Computed formation energy, density of states near the Fermi level, density and volume per atom of crystals that contain tantalum

For 8 crystals that contain tantalum, the formation energy, density of states near the Fermi level, density and volume per atom listed in the table are results of calculations carried out with VASP at the PBEsol level.

```
crystal  structure  formation energy (eV/atom)  DOS within 0.2 eV of the Fermi level (states/eV per atom)  density (g/cm³)  volume per atom (Å³)
Ta2Cu       P4/mmm                        0.69                                                        0.6             13.5                  17.5
Ta2GaC    P6_3/mmc                       -0.58                                                        0.4             13.2                  14.0
Ta4VC5        R-3m                       -0.62                                                        0.4             13.1                  10.6
ZrTa4C5       R-3m                       -0.74                                                        0.3             12.9                  11.3
HfTaB2      P4/mmm                       -0.57                                                        0.3             12.5                  12.7
TaMoCN        P3m1                       -0.56                                                        0.3             12.0                  10.5
TaNb2C3        R32                       -0.22                                                        0.8              9.8                  11.3
TaAlS4        Cmmm                       -0.91                                                        0.2              4.8                  19.4
```

The density of states near the Fermi level spans the range from 0.2 states/eV per atom for TaAlS4 to 0.8 states/eV per atom for TaNb2C3. The data suggest that the formation energy is generally higher in crystals whose density of states near the Fermi level is higher. A counterexample is provided by Ta4VC5, whose density of states near the Fermi level is higher than that of TaMoCN (0.4 states/eV per atom against 0.3 states/eV per atom) while its formation energy is lower (-0.62 eV/atom against -0.56 eV/atom).